The table below lists the mean nearest-neighbour distance and surface energy of 17 films with (110) faces that contain germanium, calculated with PBE in GPAW 26.7.0.

```
crystal         crystal structure    film  mean nearest-neighbour distance (Å)  surface energy (J/m²)
W2Si3Ge(110)                 P4mm   9.2 Å                               2.5355                    2.0
TiPtGe(110)          half-Heusler  10.6 Å                               2.5415                    1.9
WSiGe(110)                   I4mm   4.6 Å                               2.5411                    1.9
TiSiGe(110)                  F222   8.5 Å                               2.5485                    1.8
WMoSi2Ge2(110)               C2/m  12.2 Å                               2.6042                    1.8
Ge2N2O(110)                  Imm2   5.9 Å                               1.7902                    1.5
ZnRhIrGe(110)               F-43m   4.3 Å                               2.5844                    1.3
ScVGe4(110)                  F222   8.8 Å                               2.5748                    1.1
NiSiGe(110)          half-Heusler   4.0 Å                               2.3422                    1.0
In2Ge2O7(110)                C2/m  16.0 Å                               1.8517                    0.8
ZnGeP2(110)                 I-42d   9.7 Å                               2.3345                    0.7
NiPdSiGe(110)                Pmm2   9.4 Å                               2.3852                    0.6
Pd2SiGe(110)               P4/mmm   8.6 Å                               2.5499                    0.6
Sr2Ge(110)                   Pnma   8.8 Å                               3.1230                    0.5
HfGeTe4(110)               Cmc2_1   3.8 Å                               2.6951                    0.3
Cs2GeF6(110)                Fm-3m   6.5 Å                               2.1144                    0.1
GePbSe2(110)               P4/mmm  14.9 Å                               2.8126                    0.1
```

Compare TiSiGe(110) (mean nearest-neighbour distance 2.5485 Å, surface energy 1.8 J/m²) with Pd2SiGe(110) (mean nearest-neighbour distance 2.5499 Å, surface energy 0.6 J/m²). The mean nearest-neighbour distance nearly agrees, while the surface energy does not. We see no consistent pattern linking mean nearest-neighbour distance to surface energy among these crystals. Among the crystals that contain tungsten, 3 in number, the mean surface energy is 1.9 J/m², against 0.9 J/m² among the others.